## Data on maximum zone-centre phonon frequency without LO shift and mean nearest-neighbour distance for crystals of space group Ama2

For 16 crystals of space group Ama2, the maximum zone-centre phonon frequency without LO shift and mean nearest-neighbour distance were calculated with MACE-MPA-0 using MACE and are given below.

```
crystal,"max. phonon at Γ, no LO shift (cm⁻¹)",mean nearest-neighbour distance (Å)
CdCu2SiO4,872.8,1.830
MgCuO2,559.2,1.952
MgCoO2,548.0,1.968
SiGe,395.8,2.386
CdCu2SiSe4,351.8,2.393
MgMn2Ir,349.1,2.698
CdCu2GeS4,322.6,2.303
VRe2Sn,268.1,2.531
Ag2GePbSe4,237.3,2.547
VCr2Sn,233.9,2.408
VFe2Sn,225.7,2.496
GaInAg2Se4,224.8,2.530
VMn2Sn,215.0,2.536
VCu2Sn,214.5,2.592
NiCu2Sn,207.7,2.581
Ag2GePbTe4,196.8,2.738
```

Crystals with a higher maximum zone-centre phonon frequency without LO shift tend to have a smaller mean nearest-neighbour distance. Compared with GaInAg2Se4, MgMn2Ir has a higher maximum zone-centre phonon frequency without LO shift, 349.1 cm⁻¹ against 224.8 cm⁻¹, and nevertheless a larger mean nearest-neighbour distance, 2.698 Å against 2.530 Å. Calculations of this kind do not establish whether all of these crystals can be synthesised, and some exist only on paper.